**Calculated density of states near the Fermi level and work function of sheets that contain tantalum**

The following table covers 7 sheets that contain tantalum. Their density of states near the Fermi level and work function are not measured values but results of vdW-DF-cx calculations that I carried out with SIESTA. Before these calculations, I relaxed the crystal structures with PBE+D3(BJ).

| crystal | DOS within 0.2 eV of the Fermi level (states/eV per atom) | work function (eV) |
|---|---|---|
| TaSnTe4 | 0.328 | 5.079 |
| TaNb2Se6 | 0.518 | 5.278 |
| TaWS4 | 0.411 | 6.035 |
| Ta2PdSe6 | 0.136 | 5.259 |
| TaS2 | 0.756 | 6.118 |
| Ta2WS6 | 0.542 | 6.110 |
| Hf3TaSe5S3 | 0.287 | 5.235 |

Among these crystals, the work function reaches its maximum of 6.118 eV for TaS2 and its minimum of 5.079 eV for TaSnTe4. The table shows a general trend of higher densities of states near the Fermi level in crystals with larger work functions. Ta2PdSe6 does not fit this tendency: its work function is larger than that of TaSnTe4 (5.259 eV against 5.079 eV), yet its density of states near the Fermi level is lower (0.136 states/eV per atom against 0.328 states/eV per atom).